Volume per atom and lattice parameter c for a set of crystals of the NiAs type

We report the volume per atom and lattice parameter c of 14 crystals of the NiAs type, calculated at the PBEsol level with VASP 6.6.1.

```
crystal	volume per atom (Å³)	c (Å)
ZrAs	20.3	6.633
MgTe	25.8	6.812
AlI	31.8	8.583
RuSi	14.0	5.925
BaO	19.9	6.538
AuHg	22.3	5.423
ZnAu	18.1	5.379
VS	12.8	6.066
CuPt	13.4	8.546
AlNi	12.2	7.678
AlRh	13.8	7.844
ScAs	20.5	6.548
CuS	14.2	5.202
ZrSe	19.3	7.381
```

In this set, volume per atom and lattice parameter c appear unrelated.